Using GPAW with PBEsol, mean nearest-neighbour distance and density were calculated for 9 crystals of space group I-4m2. The table gives the results. Mean atomic mass follows from the chemical formula alone and is given for comparison.

```
crystal,mean nearest-neighbour distance (Å),density (g/cm³),mean atomic mass (u)
Hg2PbSeS2,2.627,7.03,125
In2GeTe4,2.900,6.58,116
InGeSbTe4,2.946,6.51,117
Ge4SnPb,2.568,6.20,103
HfSi2SnO8,1.721,6.16,40
HfTiSiGeO8,1.781,5.77,38
AlGa2As3,2.461,4.70,65
LaYV2O8,1.822,4.52,38
YGeSbS4,2.679,4.35,59
```

A larger mean nearest-neighbour distance tends to come with a higher mean atomic mass in this set. In2GeTe4 and Hg2PbSeS2 go against this: In2GeTe4 has the larger mean nearest-neighbour distance (2.900 Å against 2.627 Å), yet its mean atomic mass is lower, 116 u against 125 u. A further exception: YGeSbS4 has the larger mean nearest-neighbour distance (2.679 Å against 2.568 Å for Ge4SnPb), but its mean atomic mass (59 u) is lower than the 103 u of Ge4SnPb.